# Band gaps for crystals that contain zinc

The data cover 10 crystals that contain zinc. Their band gaps were computed in GPAW 26.7.0 at the HSE06@PBE level. A prior relaxation with PBE provided the structures for these calculations. The mean atomic mass follows directly from the formula of each crystal.

| crystal | structure | mean atomic mass (u) | band gap (eV) |
|---|---|---|---|
| ZnCdTeSe | P3m1 | 96.09 | 1.38 |
| Zn5Te2SeS2 | I-4m2 | 72.52 | 1.73 |
| ZnSnO3 | R-3 | 46.42 | 3.00 |
| MgZnBr4 | Cmmm | 68.22 | 3.33 |
| ZnAl2S4 | spinel | 35.37 | 3.42 |
| CaZnI2F2 | R-3m | 66.21 | 4.39 |
| ZnAgP2HO7 | P-1 | 29.02 | 4.45 |
| Mg5ZnO6 | Cmmm | 23.57 | 4.53 |
| MgZnSi2O6 | Cm | 24.18 | 4.95 |
| Mg3ZnO4 | Cmmm | 25.29 | 5.00 |

Among these crystals, the band gap is largest for Mg3ZnO4 (5.00 eV). It is smallest for ZnCdTeSe (1.38 eV). The band gap mostly falls as the mean atomic mass rises. Crystals with a higher mean atomic mass usually show a smaller band gap.

Mg3ZnO4 and Mg5ZnO6 form an exception. The mean atomic mass of Mg3ZnO4 is 25.29 u, against 23.57 u for Mg5ZnO6. The band gap of Mg3ZnO4 is 5.00 eV, which is larger than the 4.53 eV of Mg5ZnO6. The mean band gap is 4.39 eV for the 5 crystals that contain oxygen. It is 2.85 eV for the remaining crystals.